Calculations with PBE+D3(BJ) in VASP 6.6.1 give the density, volume per atom and formation energy of the 14 crystals that contain nitrogen listed in the table below. One column stands apart: the mean atomic mass is fixed by the formula and is not a result of the calculations.

```
crystal            density (g/cm³)  volume per atom (Å³)  mean atomic mass (u)  formation energy (eV/atom)
TaBrN (P-3m1)                 8.78                17.319                    92                     -0.5478
InAgNCl (R3m)                 6.51                17.356                    68                     -0.0278
Zn2BiSbN4 (I-4m2)             8.69                12.356                    65                      0.4953
HfTiBrN2Cl (Pm)               5.46                18.748                    62                     -1.7204
ZnCdNCl (P3m1)                4.73                19.941                    57                     -0.1107
Ga4PN3 (Pmm2)                 4.83                15.113                    44                      0.0690
CdSiN2 (P3m1)                 5.76                12.136                    42                     -0.1650
CdSiN2 (P-6m2)                4.86                14.389                    42                      0.9880
Zn4SiGe2SnN8 (P1)             5.88                11.758                    42                     -0.3479
Al2Ga3InN6 (P31m)             5.45                11.726                    38                     -0.7737
Cu4C2N3F3 (P-62m)             3.94                13.247                    31                      0.3474
Al2Ga3B3N8 (Pmm2)             3.44                12.313                    25                     -0.5075
Al3B4AsN8 (Pmm2)              3.01                10.717                    19                     -0.3541
AlB4N5 (Fmm2)                 2.32                10.035                    14                     -0.7013
```

The volume per atom spans a range from 10.035 Å³ for AlB4N5 up to 19.941 Å³ for ZnCdNCl. On the whole, the volume per atom is larger where the mean atomic mass is higher. This is a tendency, not a strict law.

One departure from the rule is found in TaBrN, whose mean atomic mass of 92 u is higher than the 57 u of ZnCdNCl, while its volume per atom of 17.319 Å³ is smaller than the 19.941 Å³ of ZnCdNCl. It is useful to split the table. The 3 crystals that contain chlorine average 18.682 Å³ in volume per atom, while the others average 12.828 Å³.